All values in the table below are results of calculations with PBEsol in the unnamed plane-wave code. They give the density, band gap, formation energy and volume per atom of 7 crystals that contain magnesium.

| crystal | density (g/cm³) | band gap (eV) | formation energy (eV/atom) | volume per atom (Å³) |
|---|---|---|---|---|
| ThMg2 (cubic Laves) | 6.16 | 0.00 | 0.03 | 25.2 |
| MgCd5Te6 (Pm) | 5.50 | 0.90 | −0.45 | 34.0 |
| MgCdS2 (Cm) | 3.54 | 2.01 | −1.03 | 23.6 |
| MgCo6Ge6 (P6/mmm) | 8.21 | 0.00 | −0.31 | 12.7 |
| Mg2CdWTe6 (Imm2) | 5.06 | 0.00 | −0.05 | 36.5 |
| Mg6Te5Se (C2/m) | 4.81 | 0.52 | −0.89 | 24.8 |
| MgTaPt2 (P4/mmm) | 15.79 | 0.00 | −0.75 | 15.7 |

Crystals with a higher density tend to have a smaller band gap. An exception is MgCd5Te6 compared with Mg2CdWTe6. Although MgCd5Te6 has the higher density, 5.50 g/cm³ against 5.06 g/cm³, its band gap of 0.90 eV is larger than the 0.00 eV of Mg2CdWTe6. The 3 crystals that contain cadmium have a mean density of 4.70 g/cm³. For the remaining crystals the mean is 8.74 g/cm³.

Calculations with PBEsol tend to yield band gaps below the measured ones.